Below are calculated values for 12 crystals that contain platinum. The table gives the density, basal-plane Drude plasma energy and product of resistivity and mean free path, computed with r2SCAN in the unnamed code. The mean atomic mass column is not computed. It is fixed by the chemical formula.

```
crystal   structure  density (g/cm³)  basal-plane Drude plasma energy (eV)  resistivity × mean free path (×10⁻¹⁶ Ω m²)  mean atomic mass (u)
Al2NiPt      P4/mmm             9.77                                  7.20                                         8.3                  76.9
Al2PtMo      P4/mmm             9.82                                  4.76                                        13.6                  86.2
Cu2Pt     CdI2 type            13.71                                  7.85                                         8.1                 107.4
Cu2AgPt      I4/mmm            12.92                                  6.21                                        10.9                 107.5
MgTiPt2      P4/mmm            12.41                                  4.28                                        13.9                 115.6
Al2CuPt3     P4/mmm            13.89                                  7.69                                        10.5                 117.1
CuPt         P4/mmm            15.94                                  7.14                                         7.0                 129.3
PtGe       wurtzite            12.29                                  4.30                                        15.0                 133.9
NbPt      NiAs type            12.60                                  4.76                                         9.4                 144.0
MgTaPt2      P4/mmm            15.62                                  5.60                                        12.0                 148.9
Pt2Sn        I4/mmm            14.61                                  7.05                                         9.7                 169.6
CuPt4Ir        I422            18.81                                  2.86                                        12.6                 172.7
```

The largest product of resistivity and mean free path belongs to PtGe, at 15.0 ×10⁻¹⁶ Ω m². The smallest belongs to CuPt, at 7.0 ×10⁻¹⁶ Ω m². In general, a larger product of resistivity and mean free path goes with a lower basal-plane Drude plasma energy. Compare Cu2AgPt with NbPt. The product of resistivity and mean free path is 10.9 ×10⁻¹⁶ Ω m² for Cu2AgPt and 9.4 ×10⁻¹⁶ Ω m² for NbPt. The basal-plane Drude plasma energy is 6.21 eV for Cu2AgPt and 4.76 eV for NbPt, so it is higher for the crystal with the larger product of resistivity and mean free path.